### Calculated minimum direct gaps of crystals that contain oxygen

The following values of the minimum direct gaps refer to 13 crystals that contain oxygen and were obtained from HSE06 calculations performed with VASP. Relaxation of the crystal structures had been carried out beforehand with PBEsol. Unlike the other columns, the mean atomic mass is obtained from the formula alone and not from the calculations.

| crystal | minimum direct gap (eV) | mean atomic mass (u) |
|---|---|---|
| ScGaAs2O8 (P-4) | 5.782 | 33 |
| BaSrZrHfO6 (F-43m) | 5.009 | 59 |
| LiO (P-6m2) | 4.547 | 11 |
| KScO2 (R-3m) | 5.904 | 29 |
| B6O (R-3m) | 2.832 | 12 |
| NaScO2 (R-3m) | 6.578 | 25 |
| Li2WSnO6 (P4/m) | 3.727 | 41 |
| La4Ti3O12 (R-3) | 4.474 | 47 |
| LaAlO3 (R-3c) | 5.586 | 43 |
| CaTiO3 (cubic perovskite) | 3.821 | 27 |
| HfTiO4 (P2_12_12) | 4.298 | 48 |
| GaInCu2O4 (P2/m) | 2.084 | 47 |
| GeO2 (P6_322) | 5.366 | 35 |

Of all entries, the minimum direct gap is largest for NaScO2 and smallest for GaInCu2O4, the values being 6.578 eV and 2.084 eV respectively. No consistent relation between the minimum direct gap and the mean atomic mass can be seen in these data. Although the minimum direct gap of LiO (4.547 eV) is close to that of La4Ti3O12 (4.474 eV), their mean atomic mass values, 11 u and 47 u, are distinctly different. For the subset of 3 crystals that contain scandium, the average minimum direct gap amounts to 6.088 eV, whereas the other crystals give an average of 4.174 eV.